### Volume per atom, band gap and density across crystals of space group P3m1

The table lists the volume per atom, band gap and density of 8 crystals of space group P3m1. All values were calculated with PBE in GPAW.

```
crystal	volume per atom (Å³)	band gap (eV)	density (g/cm³)
NiCuRh	12.61	0.000	9.9
Hf2GeSn	25.98	0.000	8.8
GaInBi2	36.54	0.000	6.8
Ge3Pb	28.29	0.000	6.2
CaGaSiH	17.52	0.290	3.3
Na3Li3As2	21.10	0.668	2.4
Zn5HgSe3S3	22.91	0.766	5.2
MgZnCdSe3	26.61	0.978	4.6
```

As a rule, a larger band gap comes with a lower density here, with some exceptions. Zn5HgSe3S3 and CaGaSiH go against this. Zn5HgSe3S3 has the larger band gap (0.766 eV against 0.290 eV), yet its density is higher (5.2 g/cm³ against 3.3 g/cm³). These calculations do not show whether all of these crystals can be made. Some of them exist only on paper.